**Calculated Poisson's ratio, density, shear modulus and transverse speed of sound of crystals of four elements**

The table lists the Poisson's ratio, density, shear modulus and transverse speed of sound of 9 crystals of four elements, all calculated with PET-OMat-S in UPET 0.3.1. Whether every one of these crystals can actually be made is not something these calculations can show. Some of them exist only on paper.

```
crystal	structure	Poisson's ratio	density (g/cm³)	shear modulus (GPa)	transverse speed of sound (km/s)
Al3Ga3P2N4	Cm	0.24	4.08	82	4.48
Ti2TaRuO8	Pmmm	0.31	6.28	91	3.81
TiV2WO8	P2	0.31	5.79	81	3.74
Mn2Co2Ni3Pd	Pmm2	0.30	8.89	72	2.84
Fe3CoNiPt	P4mm	0.34	10.80	68	2.50
SrCa2AsBr3	P4/mmm	0.23	3.56	21	2.44
Pd2Pt4Si2Ge	Immm	0.37	12.81	50	1.98
LaAlAu3Si	P2/m	0.33	10.94	38	1.87
BaHfAl4Au4	P4mm	0.38	9.75	21	1.47
```

The highest density in the table belongs to Pd2Pt4Si2Ge (12.81 g/cm³), the lowest to SrCa2AsBr3 (3.56 g/cm³). The Poisson's ratio and the density tend to rise together: crystals with a higher Poisson's ratio mostly show a higher density. Compare BaHfAl4Au4 and LaAlAu3Si. Although the Poisson's ratio of BaHfAl4Au4 is higher (0.38 against 0.33), its density (9.75 g/cm³) is lower than the 10.94 g/cm³ of LaAlAu3Si.